### Calculated maximum atomic spin moment and maximum gap near the Fermi level of point defects in crystals that contain phosphorus

Calculations with PBEsol in Quantum ESPRESSO 7.5 were carried out for 8 point defects in crystals that contain phosphorus. The table gives the resulting maximum atomic spin moment and maximum gap near the Fermi level.

```
crystal	crystal structure	defect	max. spin moment of an atom (μB)	max. gap near the Fermi level (eV)
FePS3	–	Fe vacancy, sheet, cell of 29 atoms	0.45	0.37
Al2GaP3	P3m1	P-on-Ga antisite, cell of 24 atoms	0.01	0.38
Al3Ga2InP6	Cm	Al vacancy (site 3 of 3), cell of 35 atoms	0.12	0.45
LiCoPO4	I-4	H interstitial, cell of 36 atoms	2.32	0.46
AlGa4InP6	P3m1	Ti-doped, cell of 36 atoms	0.58	0.46
BaPS3	P2_1/c	12.5% Ge	0.07	2.55
YPO4	I4_1/amd	P vacancy, cell of 35 atoms	1.20	3.31
NaPF6	R-3	Na vacancy, cell of 31 atoms	0.08	7.34
```

The Na vacancy in NaPF6 shows the largest maximum gap near the Fermi level, 7.34 eV, whereas the Fe vacancy in FePS3 shows the smallest, 0.37 eV. For these crystals, knowing the maximum gap near the Fermi level gives little indication of the maximum atomic spin moment. The mean maximum gap near the Fermi level is 0.43 eV among the 3 crystals that contain gallium and 2.81 eV among those that do not.